Calculated mean nearest-neighbour distance, surface energy and ionisation energy are given for 15 films with (100) faces that contain oxygen. The calculations were done with HSE06 in the unnamed plane-wave code.

\begin{tabular}{lrrrrr}
\hline
crystal & crystal structure & film & mean nearest-neighbour distance (Å) & surface energy (J/m²) & ionisation energy (eV) \\
\hline
Sr2TiO4(100) & I4/mmm & 3.9 Å & 2.0375 & 0.838 & 5.0 \\
Ca2PtO4(100) & Pbam & 11.4 Å & 2.0831 & 1.960 & 5.2 \\
Pb3O4(100) & Pbam & 6.8 Å & 2.1933 & 0.228 & 6.8 \\
BiVO4(100) & I4\_1/amd & 7.3 Å & 1.7775 & 0.261 & 8.2 \\
Ba2ZrO4(100) & I4/mmm & 6.3 Å & 2.2281 & 0.963 & 4.4 \\
BaY2NiO5(100) & Immm & 3.7 Å & 2.1691 & 1.026 & 5.0 \\
SrO2(100) & Cmcm & 7.7 Å & 1.8012 & 0.393 & 5.1 \\
SiO2(100) & rutile & 8.4 Å & 1.7233 & 1.186 & 10.0 \\
Ca2SnO4(100) & Pbam & 11.5 Å & 2.1235 & 1.647 & 6.6 \\
Ga2O3(100) & Pbcn & 3.7 Å & 1.8915 & 1.277 & 7.6 \\
ZnGeO3(100) & Pnma & 10.1 Å & 1.8696 & 1.009 & 7.6 \\
LaZnPO(100) & P4/nmm & 10.0 Å & 2.3493 & 0.954 & 4.2 \\
Ba2Cu2O3(100) & C2/m & 12.9 Å & 1.9842 & 0.509 & 4.4 \\
TeO2(100) & P4\_12\_12 & 12.1 Å & 1.8548 & 0.384 & 6.4 \\
Sr3SiO(100) & Pnma & 14.1 Å & 2.6390 & 0.598 & 1.9 \\
\hline
\end{tabular}

A clear link between ionisation energy and surface energy is not seen here.